Consider the 8 crystals of the NiAs type in the table below, whose Fermi velocity and lattice parameter a have been obtained from LDA calculations run in CP2K. Note that the column for the mean atomic mass comes from the formula alone and not from the calculations.

| crystal | mean Fermi velocity (×10⁵ m/s) | a (Å) | mean atomic mass (u) |
|---|---|---|---|
| VAs | 2.2 | 3.19 | 63 |
| VP | 2.5 | 3.08 | 41 |
| VN | 2.8 | 2.70 | 32 |
| MoC | 3.7 | 2.88 | 54 |
| ZrN | 5.7 | 3.14 | 53 |
| ZnTe | 5.9 | 3.98 | 96 |
| InP | 7.3 | 3.80 | 73 |
| SiSn | 10.5 | 3.77 | 73 |

Broadly speaking, the crystals with a higher mean atomic mass are also those with a larger lattice parameter a, though the link is a tendency rather than a rule. MoC and VP go against this tendency. MoC has the higher mean atomic mass (54 u against 41 u), yet its lattice parameter a is smaller: 2.88 Å against 3.08 Å. The series VN 2.70 Å, VP 3.08 Å, VAs 3.19 Å replaces a single element by the next one down its group, and each step raises the lattice parameter a.